We list below the band gap, ionisation energy and electron affinity of 6 films that contain cadmium. None of these numbers is measured: all come from MS2 calculations run in VASP. The atomic positions and cell shapes come from an earlier relaxation with r2SCAN.

```
crystal,crystal structure,film,band gap (eV),ionisation energy (eV),electron affinity (eV)
CdPbTeSe(11-20),R3m,8.5 Å,1.2,4.99,3.82
CdHgSeS(11-20),R3m,8.5 Å,1.3,5.78,4.52
CdSe(10-10),wurtzite,11.4 Å,1.4,5.84,4.40
Zn2CdSeS2(100),I-4m2,9.9 Å,2.1,5.92,3.87
Cd2SeS(11-20),P3m1,6.3 Å,2.2,6.09,3.92
MgCdSeS(11-20),P3m1,8.3 Å,2.5,6.19,3.65
```

Here the band gap and the ionisation energy put the crystals in the same order, from the first crystal to the last. Of all the crystals in the table, MgCdSeS(11-20) has the largest band gap, 2.5 eV, and CdPbTeSe(11-20) the smallest, 1.2 eV.